We calculate the formation energies of 13 crystals of space group Amm2 with RPA@r2SCAN in VASP 6.6.1 and collect the values in the table below. The calculations start from structures already relaxed with r2SCAN. The formula alone fixes the mean atomic mass, so it is not a calculated result.

| crystal | mean atomic mass (u) | formation energy (eV/atom) |
|---|---|---|
| TaNb2CN2 | 67.8 | -0.94 |
| Nb2VCN2 | 46.1 | -0.84 |
| TiVB2 | 30.1 | -0.84 |
| Ta2WMoN4 | 87.2 | -0.73 |
| VMoB2 | 42.1 | -0.69 |
| VCrB2 | 31.1 | -0.67 |
| VWB2 | 64.1 | -0.65 |
| Hf2Co4Si3Ge | 75.0 | -0.54 |
| Mn3Al2Re | 67.5 | -0.24 |
| MnAl2Re3 | 111.3 | -0.23 |
| W2Si3Ge | 87.4 | -0.18 |
| Mn3CrGa2 | 59.4 | -0.13 |
| Ni2BC | 35.1 | 0.19 |

- The table reveals no clear link between the formation energy and the mean atomic mass.
- Crystals that contain nitrogen (3 of them) reach a mean formation energy of -0.84 eV/atom, against -0.40 eV/atom for the rest.
- The formation energy ranges from -0.94 eV/atom for TaNb2CN2 to 0.19 eV/atom for Ni2BC.